# Computed change in volume per atom, maximum gap near the Fermi level and distance to the site's neighbours across point defects in crystals that contain phosphorus

Calculations with LDA in CP2K gave the change in volume per atom, maximum gap near the Fermi level and distance to the site's neighbours shown here. The set covers 7 point defects in crystals that contain phosphorus.

| crystal | crystal structure | defect | change in volume (%) | max. gap near the Fermi level (eV) | mean distance to neighbours (Å) |
|---|---|---|---|---|---|
| AlGa3P4 | P-42m | 16.7% Si, +2.4% biaxial strain in the (001) plane | −1.65 | 0.808 | 2.32 |
| Al4AsP3 | Pm | 12.5% Zn | −0.57 | 1.537 | 2.36 |
| Ga3B4P7 | I-4m2 | 12.5% Sn | 5.65 | 0.262 | 2.42 |
| Al2AsP | R3m | 25% Ge, −1.2% biaxial strain in the (0001) plane | 1.29 | 0.703 | 2.42 |
| Al2InAsP2 | Cm | 12.5% Se | 1.30 | 0.921 | 2.59 |
| MgGeP2 | I-42d | Bi-doped, cell of 32 atoms | 2.90 | 0.624 | 2.65 |
| Ga2In3P5 | I-4m2 | 20% Te | 9.90 | 0.336 | 2.78 |

In most cases, where the maximum gap near the Fermi level is larger, the change in volume per atom is smaller. The trend fails for Al4AsP3 with 12.5% Zn against AlGa3P4 with 16.7% Si. Maximum gap near the Fermi level: 1.537 eV and 0.808 eV. Change in volume per atom: −0.57 % and −1.65 %. The change in volume per atom of Al4AsP3 with 12.5% Zn is larger despite the larger maximum gap near the Fermi level. The maximum gap near the Fermi level spans from 0.262 eV for Ga3B4P7 with 12.5% Sn to 1.537 eV for Al4AsP3 with 12.5% Zn. Group 1: the 4 crystals that contain aluminium, mean maximum gap near the Fermi level 0.992 eV. Group 2: all others, mean maximum gap near the Fermi level 0.407 eV.